### Indium vacancies in crystals that contain sulfur: outward shift of the neighbours and maximum shift of a host atom

The calculations used PBE+D3(BJ) as implemented in GPAW. They were carried out for 6 indium vacancies in crystals that contain sulfur. The table gives the resulting outward shift of the neighbours and maximum shift of a host atom.

\begin{tabular}{lrrrr}
\hline
crystal & crystal structure & defect & mean outward shift of neighbours (Å) & max. shift of a host atom (Å) \\
\hline
Zn3In2S6 & P3m1 & In vacancy (6-fold site), cell of 32 atoms & -0.10 & 0.2 \\
Ga4In4Se5S3 & Pm & In vacancy (next to 1 Ga and 3 Se), cell of 31 atoms & -0.38 & 1.4 \\
In4Se3S & P3m1 & In vacancy (site 2 of 4), cell of 31 atoms & -0.76 & 1.3 \\
GaInS2 & P-6m2 & In vacancy, cell of 31 atoms & -0.78 & 1.3 \\
GaIn3Se2S2 & P3m1 & In vacancy (next to 1 In and 3 Se), cell of 31 atoms & -0.79 & 1.2 \\
Ga2In2Se3S & P3m1 & In vacancy (site 2 of 2), cell of 31 atoms & -0.80 & 1.3 \\
\hline
\end{tabular}

The maximum shift of a host atom and the outward shift of the neighbours show no clear relation in this table. The outward shift of the neighbours ranges from −0.80 Å for the In vacancy in Ga2In2Se3S to −0.10 Å for the In vacancy in Zn3In2S6.